Comparison of band gap, electron affinity and ionisation energy across films that contain selenium

For 8 films that contain selenium, the band gap, electron affinity and ionisation energy were calculated with WC, using GPAW 26.7.0, and the results are collected in the following table. The calculations were performed on structures previously relaxed with PBE.

| crystal | crystal structure | film | band gap (eV) | electron affinity (eV) | ionisation energy (eV) |
|---|---|---|---|---|---|
| SnPb2SeS2(11-20) | P3m1 | 8.5 Å | 1.01 | 3.3 | 4.354 |
| PbSe(001) | rock salt | 15.5 Å | 0.65 | 3.9 | 4.596 |
| BiSbTe2Se(010) | Cm | 8.5 Å | 0.90 | 3.9 | 4.848 |
| ZnSe2(110) | Pa-3 | 6.7 Å | 0.67 | 4.4 | 5.022 |
| Cd2HgSeS2(11-20) | P3m1 | 6.4 Å | 1.29 | 4.5 | 5.742 |
| CdSe(10-10) | wurtzite | 15.2 Å | 0.97 | 4.8 | 5.761 |
| Cd2SeS(11-20) | R3m | 8.6 Å | 1.42 | 4.5 | 5.881 |
| Zn2SeS(11-20) | R3m | 4.0 Å | 2.83 | 3.2 | 6.034 |

The band gap ranges from 0.65 eV for PbSe(001) to 2.83 eV for Zn2SeS(11-20). As a rule, though not without exceptions, the band gap is larger for those crystals whose ionisation energy is higher. An exception to this is found in ZnSe2(110) and SnPb2SeS2(11-20). The ionisation energy of ZnSe2(110) is higher (5.022 eV against 4.354 eV), yet its band gap is smaller, at 0.67 eV compared with 1.01 eV. The 4 crystals that contain sulfur have a mean band gap of 1.64 eV, whereas the mean for the others is 0.80 eV.